**Calculated lattice parameter c, band gap and formation energy for crystals of space group R32**

The table below lists the lattice parameter c, band gap and formation energy of 9 crystals of space group R32, calculated with r2SCAN in the unnamed code.

```
crystal,c (Å),band gap (eV),formation energy (eV/atom)
CaZrAl2O6,12.55,4.2,-3.355
SrZrAl2O6,12.79,4.0,-3.292
BaZrAl2O6,13.15,3.5,-3.154
BaHfAl2O6,13.14,3.8,-3.138
Sc2ZrPbO6,13.88,2.8,-3.072
BaTiAl2O6,13.37,1.9,-2.939
La2ZrPbO6,15.62,2.1,-2.868
ZrAl2PbO6,12.92,2.4,-2.790
ZrFe2PbO6,13.35,0.4,-1.948
```

Crystals with a larger lattice parameter c tend to have a smaller band gap, though the trend is not strict. Not every pair follows it, however. For BaZrAl2O6 the lattice parameter c is 13.15 Å and for ZrAl2PbO6 it is 12.92 Å, so BaZrAl2O6 has the larger lattice parameter c, but its band gap of 3.5 eV is larger than the 2.4 eV found for ZrAl2PbO6. Averaged over the 6 crystals that contain aluminium, the lattice parameter c is 12.99 Å, against 14.28 Å for the rest. In the sequence BaTiAl2O6 13.37 Å, BaZrAl2O6 13.15 Å, BaHfAl2O6 13.14 Å, only one element changes, descending its group, and the lattice parameter c goes down each time. At 15.62 Å, the lattice parameter c of La2ZrPbO6 is the largest listed, whereas that of CaZrAl2O6, at 12.55 Å, is the smallest.